Table of maximum gap near the Fermi level and defect formation energy for fluorine interstitials in crystals that contain oxygen

Below are the maximum gap near the Fermi level and defect formation energy of 19 fluorine interstitials in crystals that contain oxygen. All values were calculated with PBEsol in the unnamed plane-wave code.

| crystal | crystal structure | defect | max. gap near the Fermi level (eV) | defect formation energy (eV) |
|---|---|---|---|---|
| LiCoO2 | R-3m | F interstitial, cell of 29 atoms | 0.24 | 1.4 |
| LaScFeBiO6 | R3 | F interstitial, cell of 31 atoms | 0.42 | −1.7 |
| MgMn4O6 | P-1 | F interstitial, cell of 34 atoms | 0.43 | −2.3 |
| SnO2 | P4_2/mnm | F interstitial, cell of 25 atoms | 0.51 | 1.2 |
| Mg2ZnCdO4 | P4/mmm | F interstitial, cell of 33 atoms | 0.91 | −0.2 |
| K3Ta2NbO9 | P4/mmm | F interstitial, cell of 31 atoms | 1.07 | 0.8 |
| MgZnO2 | P4/mmm | F interstitial, cell of 33 atoms | 1.15 | 2.0 |
| GaIn3O6 | R3 | F interstitial, cell of 41 atoms | 1.21 | 0.9 |
| InHO2 | Pmn2_1 | F interstitial, cell of 33 atoms | 1.22 | 1.1 |
| Ca2Ti2MnO8 | C2/m | F interstitial, cell of 27 atoms | 1.28 | −0.6 |
| Ba2CaWO6 | I4/m | F interstitial, cell of 31 atoms | 1.38 | −0.6 |
| InGaZnO4 | R3m | F interstitial, cell of 29 atoms | 1.42 | 0.4 |
| ZnAl3GaCdO8 | R3m | F interstitial, cell of 29 atoms | 1.84 | 1.4 |
| GeBi2O5 | Cmc2_1 | F interstitial, cell of 33 atoms | 2.30 | −0.9 |
| MgO | rock salt | F interstitial, cell of 55 atoms | 2.60 | 2.4 |
| Ba2ZrHfO6 | P4/mmm | F interstitial, cell of 31 atoms | 2.88 | −0.2 |
| NaHO | P2_1/m | F interstitial, cell of 25 atoms | 3.68 | −1.6 |
| SiGeO4 | C2 | F interstitial, cell of 37 atoms | 3.77 | 0.1 |
| Sc3AlO6 | R3 | F interstitial, cell of 41 atoms | 4.08 | 0.6 |

We saw no clear link between the defect formation energy and the maximum gap near the Fermi level of these crystals. At the top of the range in defect formation energy stood the F interstitial in MgO with 2.4 eV, and at the bottom the F interstitial in MgMn4O6 with −2.3 eV.

The defects were neutral, and their energies were for atoms exchanged with the pure elements.